Tabulated elastic constant C12, elastic constant C44 and Debye temperature for crystals that contain tellurium

The table below lists the elastic constant C12, elastic constant C44 and Debye temperature of 18 crystals that contain tellurium. All values were calculated with SevenNet-0 using SevenNet.

| crystal | structure | C12 (GPa) | C44 (GPa) | elastic Debye temperature (K) |
|---|---|---|---|---|
| Hf2TeN2 | P-3m1 | 132.4 | 56.2 | 290 |
| Sr2CuTeO6 | I4/m | 76.5 | 16.1 | 312 |
| PdTe2 | Pa-3 | 65.7 | 7.0 | 106 |
| Lu3Sc5Te | P-62m | 54.4 | 10.9 | 166 |
| ThGeTe | I4/mmm | 54.2 | 30.7 | 198 |
| InCu2BTe4 | I-4 | 44.9 | 17.0 | 165 |
| LiTaTe2 | P6_3/mmc | 44.0 | 19.1 | 179 |
| Mg7HgTe2S6 | P3m1 | 38.0 | 14.6 | 253 |
| CdPbTeSe | R3m | 35.7 | 18.7 | 153 |
| YScTe2 | R-3m | 34.8 | 40.1 | 208 |
| CdSn2Te2Se | P3m1 | 34.1 | 20.4 | 162 |
| Cd2TeS | P3m1 | 33.0 | 9.3 | 151 |
| Ag2HgSiTe4 | I-42m | 32.6 | 11.4 | 123 |
| MgTe | zinc blende | 30.0 | 15.8 | 186 |
| CuBiTe2 | P-4m2 | 28.5 | 2.5 | 87 |
| Cd2TeSe | R3m | 28.3 | 9.3 | 139 |
| Ge4Te3Se | Pm-3m | 7.8 | 19.9 | 275 |
| GeTe | rock salt | 4.3 | 19.0 | 266 |

At one end of the range lies Sr2CuTeO6, with a Debye temperature of 312 K, and at the other end lies CuBiTe2, with a Debye temperature of 87 K. As a rule, though not without exceptions, the crystals with the higher Debye temperatures are also those with the higher elastic constants C44. An exception is provided by Mg7HgTe2S6 and CdSn2Te2Se. The Debye temperature is higher for Mg7HgTe2S6, at 253 K compared with 162 K, yet the elastic constant C44 of Mg7HgTe2S6 is lower, at 14.6 GPa compared with 20.4 GPa.